# Calculated entropy at 298 K, Debye temperature and isotopically pure lattice thermal conductivity at 300 K for crystals of space group P3m1

Listed here are 8 crystals of space group P3m1, each with its entropy at 298 K, Debye temperature and isotopically pure lattice thermal conductivity at 300 K as calculated in VASP at the PBEsol level.

| crystal | entropy at 298 K (J/(K·mol of atoms)) | elastic Debye temperature (K) | lattice thermal conductivity at 300 K, single isotopes (W/(m K)) |
|---|---|---|---|
| B2PN | 8.1 | 1234 | 55.8 |
| MgCdTe2 | 43.5 | 166 | 4.7 |
| MgCdS2 | 31.3 | 259 | 12.6 |
| Sc2InN3 | 18.8 | 429 | 46.8 |
| MgZn2O3 | 20.1 | 438 | 37.4 |
| MgZn2S3 | 28.5 | 342 | 17.3 |
| InAlSb2 | 39.1 | 229 | 11.7 |
| Zn2TeS | 36.1 | 266 | 9.6 |

The entropy at 298 K ranges from 8.1 J/(K·mol of atoms) for B2PN up to 43.5 J/(K·mol of atoms) for MgCdTe2. Sorting the table by entropy at 298 K shows the isotopically pure lattice thermal conductivity at 300 K mostly falling, so crystals with a higher entropy at 298 K usually have a lower isotopically pure lattice thermal conductivity at 300 K. InAlSb2 and Zn2TeS break the pattern: InAlSb2 has the higher entropy at 298 K of the two (39.1 J/(K·mol of atoms) versus 36.1 J/(K·mol of atoms)), and still its isotopically pure lattice thermal conductivity at 300 K (11.7 W/(m K)) is higher than that of Zn2TeS (9.6 W/(m K)).